Computed band gaps for crystals that contain carbon

The values in the table below are the band gaps of 18 crystals that contain carbon, calculated with HSE06 using VASP. Before these calculations, the structures were relaxed with PBE. I included the mean atomic mass, though it comes from the formula alone and not from the calculations.

```
crystal               mean atomic mass (u)  band gap (eV)
CO2 (P6_222)                         14.67           8.28
SiCO4 (P321)                         17.35           7.66
MgCO3 (Pnma)                         16.86           6.62
KCaCO3F (P-6m2)                      22.60           6.07
KCO2 (Pbam)                          20.78           4.47
Si5SnC6 (P31m)                       27.60           3.33
GeC (wurtzite)                       42.32           3.23
MgAl2C2 (P-3m1)                      20.46           2.52
Rb2PdC2 (P-3m1)                      60.28           2.39
InCuC2O6 (R-3)                       29.84           2.09
HfSi5C6 (P3m1)                       32.58           1.75
Al2CS (R3m)                          24.51           1.71
Sc2In2CdHgC4 (P-4m2)                 68.06           0.88
Si4GeSnC2 (Pm)                       40.96           0.80
Zr2HfCN2 (P3m1)                      66.83           0.00
TaNb4C2N3 (P-6m2)                    61.86           0.00
PbB2C2 (I4/mcm)                      50.57           0.00
TiMoCN (P3m1)                        42.46           0.00
```

The mean band gap is 5.87 eV for the 6 crystals that contain oxygen and 1.38 eV for all the others. The mean atomic mass and the band gap broadly run against each other here, so that a higher mean atomic mass usually comes with a smaller band gap. An example that does not follow the pattern is GeC, whose mean atomic mass of 42.32 u exceeds the 24.51 u of Al2CS, while the band gap of GeC (3.23 eV) is larger than that of Al2CS (1.71 eV).